# Overview of Poisson's ratio, elastic constant C11, minimum optical phonon frequency and maximum zone-centre phonon frequency without LO shift in crystals of space group P-62m

The following 16 crystals of space group P-62m were calculated with PBEsol in the unnamed code. The table gives their Poisson's ratio, elastic constant C11, minimum optical phonon frequency and maximum zone-centre phonon frequency without LO shift.

| crystal | Poisson's ratio | C11 (GPa) | min. optical phonon at Γ (cm⁻¹) | max. phonon at Γ, no LO shift (cm⁻¹) |
|---|---|---|---|---|
| ZrTiSi | 0.25 | 266.2 | 163.3 | 430.6 |
| TiNbSi | 0.28 | 303.2 | 148.6 | 487.5 |
| NbMoSi | 0.28 | 390.6 | 125.7 | 466.2 |
| Ca6SeS5 | 0.24 | 103.5 | 123.4 | 304.2 |
| Zr3Al3Cu2Pt | 0.27 | 227.3 | 119.8 | 356.5 |
| Zr3Al3Ag2Pd | 0.30 | 198.7 | 114.1 | 335.6 |
| Zr3Al3PdIr2 | 0.35 | 256.9 | 112.7 | 330.4 |
| ScNiGe | 0.27 | 220.7 | 94.6 | 301.8 |
| ThAlRh | 0.34 | 170.2 | 81.8 | 320.6 |
| Fe6Ge2C | 0.34 | 307.3 | 70.6 | 508.3 |
| YCdPd | 0.38 | 130.6 | 69.0 | 177.4 |
| ZrHfSn | 0.30 | 201.3 | 68.4 | 221.6 |
| Ta2RuN3 | 0.36 | 448.6 | 68.0 | 740.7 |
| Cd6SeS5 | 0.41 | 106.4 | 55.0 | 249.1 |
| ThCs2F6 | 0.33 | 65.2 | 38.0 | 438.0 |
| GaFe6Ge2 | 0.39 | 255.9 | 37.6 | 305.9 |

Crystals with a higher Poisson's ratio tend to have a lower minimum optical phonon frequency, though not without exception. One exception is Zr3Al3PdIr2 compared with ZrHfSn. Its Poisson's ratio of 0.35 exceeds the 0.30 of ZrHfSn, while its minimum optical phonon frequency of 112.7 cm⁻¹ is higher than the 68.4 cm⁻¹ of ZrHfSn.